Listed below are 8 films with (100) faces together with their mean nearest-neighbour distance and surface energy. The values come from PBE calculations performed in VASP 6.6.1.

```json
[
  {"crystal": "Ti2O3(100)", "crystal structure": "Pnma", "film": "11.8 Å", "mean nearest-neighbour distance (Å)": 2.0023, "surface energy (J/m²)": 1.19},
  {"crystal": "HfTiC(100)", "crystal structure": "Cmmm", "film": "3.5 Å", "mean nearest-neighbour distance (Å)": 2.1635, "surface energy (J/m²)": 2.20},
  {"crystal": "CoIrSi2(100)", "crystal structure": "P2_1", "film": "9.2 Å", "mean nearest-neighbour distance (Å)": 2.3207, "surface energy (J/m²)": 2.13},
  {"crystal": "Ga2AsP(100)", "crystal structure": "C2/m", "film": "13.1 Å", "mean nearest-neighbour distance (Å)": 2.3946, "surface energy (J/m²)": 0.91},
  {"crystal": "YFeAsS(100)", "crystal structure": "P4/nmm", "film": "4.4 Å", "mean nearest-neighbour distance (Å)": 2.4743, "surface energy (J/m²)": 0.35},
  {"crystal": "Mg4ZnS5(100)", "crystal structure": "C2/m", "film": "21.2 Å", "mean nearest-neighbour distance (Å)": 2.4869, "surface energy (J/m²)": 1.08},
  {"crystal": "Cd5TeSe4(100)", "crystal structure": "I-4m2", "film": "8.9 Å", "mean nearest-neighbour distance (Å)": 2.6561, "surface energy (J/m²)": 0.24},
  {"crystal": "La2Sb(100)", "crystal structure": "I4/mmm", "film": "4.7 Å", "mean nearest-neighbour distance (Å)": 3.2252, "surface energy (J/m²)": 0.78}
]
```

The surface energies range from 0.24 J/m² for Cd5TeSe4(100) to 2.20 J/m² for HfTiC(100). There is a general tendency for the mean nearest-neighbour distance to decrease as the surface energy increases, with some departures from it. HfTiC(100) and Ti2O3(100) run counter to this tendency. HfTiC(100) has the higher surface energy of the two, 2.20 J/m² against 1.19 J/m², but a larger mean nearest-neighbour distance, 2.1635 Å against 2.0023 Å.